The table below lists the maximum atomic spin moment and mean nearest-neighbour distance of 9 crystals that contain iron, calculated with r2SCAN in VASP.

| crystal | max. spin moment of an atom (μB) | mean nearest-neighbour distance (Å) |
|---|---|---|
| Hf2NbFeO8 (Cmm2) | 4.14 | 2.00 |
| NaFeBi2O6 (R3) | 4.07 | 2.09 |
| FePO4 (P3_121) | 4.11 | 1.59 |
| MnFeNi3Pt3 (P-4m2) | 3.94 | 2.58 |
| Fe2B (I4/mcm) | 2.44 | 2.15 |
| LaFe2BiO6 (R-3) | 4.02 | 2.02 |
| Fe2CoSi (F-43m) | 2.78 | 2.41 |
| FeGePb (P4/mbm) | 2.75 | 2.63 |
| Sr2FeWO6 (Fm-3m) | 3.84 | 2.12 |

Crystals with a larger maximum atomic spin moment tend to have a smaller mean nearest-neighbour distance. An exception: MnFeNi3Pt3 has a larger maximum atomic spin moment than Fe2B (3.94 μB and 2.44 μB), but the mean nearest-neighbour distance of MnFeNi3Pt3, 2.58 Å, is larger than that of Fe2B, 2.15 Å. Although the maximum atomic spin moment of NaFeBi2O6 (4.07 μB) nearly equals that of FePO4 (4.11 μB), the mean nearest-neighbour distance differs clearly, 2.09 Å for NaFeBi2O6 and 1.59 Å for FePO4.